Below are 10 films with (110) faces that contain antimony with their electron affinity, ionisation energy and surface energy. All values were calculated in GPAW at the PBE level.

```
crystal         crystal structure    film  electron affinity (eV)  ionisation energy (eV)  surface energy (J/m²)
FeSbO4(110)                I4_1md   7.1 Å                   5.969                    6.10                    0.8
Sb4Te3Se3(110)               C2/m   7.0 Å                   4.154                    5.01                    0.1
AlSb(110)             zinc blende  13.2 Å                   4.126                    4.84                    0.6
ZnSnSb2(110)                I-42d   4.5 Å                   4.266                    4.81                    0.4
BSb(110)              zinc blende   7.5 Å                   4.556                    4.75                    1.2
Ga2BiSb(110)                I-42d   4.5 Å                   3.834                    4.62                    0.3
TaCoSb(110)          half-Heusler   8.4 Å                   4.496                    4.55                    1.0
GaSb(110)             zinc blende  13.2 Å                   4.085                    4.50                    0.5
InSb(110)             zinc blende  18.8 Å                   4.061                    4.36                    0.4
Li3Sb(110)                  Fm-3m   4.6 Å                   2.876                    3.48                    0.5
```

On the whole, crystals with a larger electron affinity also have a higher ionisation energy, though not without exception. Compare BSb(110) with Sb4Te3Se3(110): BSb(110) has the larger electron affinity (4.556 eV against 4.154 eV) but the lower ionisation energy (4.75 eV against 5.01 eV).